Here you will find 11 crystals that contain carbon, each with its density and formation energy. None of these values are measured. They come from PET-OMAD-S calculations run in UPET.

| crystal | density (g/cm³) | formation energy (eV/atom) |
|---|---|---|
| LiB2C4 (Amm2) | 1.921 | -0.038 |
| Si5GeC6 (P3m1) | 3.722 | -0.154 |
| CsLuScAsC (P4mm) | 4.881 | -0.382 |
| HfSi6Ge3C4 (R3m) | 5.127 | 0.066 |
| Si2GeSn2C3 (R3m) | 5.378 | 0.373 |
| SiSn2C (P-4m2) | 5.480 | 0.619 |
| ZnGeSeC (R3m) | 5.843 | 0.188 |
| Nb6C5N (P-31m) | 8.053 | -0.712 |
| TaNb2VC2 (Cm) | 9.395 | -0.539 |
| WC (wurtzite) | 13.025 | 0.524 |
| Hf4CN3 (C2/m) | 13.764 | -1.761 |

The highest formation energy here is that of SiSn2C, 0.619 eV/atom, and the lowest is that of Hf4CN3, -1.761 eV/atom. In this table the density and the formation energy show no clear relation.